The table below lists the minimum direct gaps of 16 crystals of two elements, calculated with PBEsol+SOC in GPAW 26.7.0. Prior to these calculations, all structures had been relaxed using PBEsol. The mean atomic mass is not a product of the calculations. It is fixed by the chemical formula.

```
crystal	structure	mean atomic mass (u)	minimum direct gap (eV)
ZrO2	rutile	41	3.58
ZrO2	fluorite	41	3.75
BaTe3	P-42_1m	130	0.75
BaSe	rock salt	108	1.82
MgSe2	Pa-3	61	1.72
SrF2	fluorite	42	6.96
BaF2	fluorite	58	6.76
RbF	rock salt	52	5.71
Si3Ge	Pmn2_1	39	0.48
CaF2	fluorite	26	7.47
Si5Ge	I-4m2	36	0.46
ZnS	P6_3/mmc	49	1.12
MgS2	Pa-3	29	2.47
GeS	R3m	52	0.22
SnS	wurtzite	75	0.52
MgTe	P6_422	76	1.59
```

No clear relation between the minimum direct gap and the mean atomic mass is apparent in this table. Taking the 4 crystals that contain fluorine as a group gives a mean minimum direct gap of 6.72 eV, compared with 1.54 eV for the rest of the table. Of the crystals in the table, CaF2 has the largest minimum direct gap (7.47 eV) and GeS the smallest (0.22 eV). For CaF2 7.47 eV, SrF2 6.96 eV, BaF2 6.76 eV, which differ only by one element taken down its group, the minimum direct gap falls from each member to the next.